We calculated the minimum optical phonon frequency, lattice parameter a and maximum zone-centre phonon frequency without LO shift of 8 crystals of space group P6/mmm that contain oxygen with PET-OMAD-S in UPET. The table collects the results. Mean atomic masses are taken from the formulas, not from the calculations.

\begin{tabular}{lrrrr}
\hline
crystal & min. optical phonon at Γ (cm⁻¹) & a (Å) & mean atomic mass (u) & max. phonon at Γ, no LO shift (cm⁻¹) \\
\hline
MoTeO6 & -308 & 7.40 & 39.9 & 920.80 \\
ReMoO6 & -108 & 7.34 & 47.3 & 964.91 \\
WMoO6 & -280 & 7.39 & 47.0 & 985.86 \\
NaSb3O9 & 75 & 7.43 & 40.9 & 779.93 \\
ReSeO6 & -275 & 7.20 & 45.1 & 989.65 \\
NaMo3O9 & -130 & 7.37 & 35.0 & 837.99 \\
TeSeO6 & -202 & 7.21 & 37.8 & 887.96 \\
MoSeO6 & -198 & 7.15 & 33.9 & 1007.24 \\
\hline
\end{tabular}

The lattice parameter a ranges from 7.15 Å for MoSeO6 to 7.43 Å for NaSb3O9. Crystals with a higher maximum zone-centre phonon frequency without LO shift tend to have a smaller lattice parameter a. Against this tendency, WMoO6 has a higher maximum zone-centre phonon frequency without LO shift than TeSeO6 (985.86 cm⁻¹ and 887.96 cm⁻¹) and still a larger lattice parameter a (7.39 Å and 7.21 Å). Negative frequencies in the table denote imaginary modes, indicating that the structure is not stable in this form.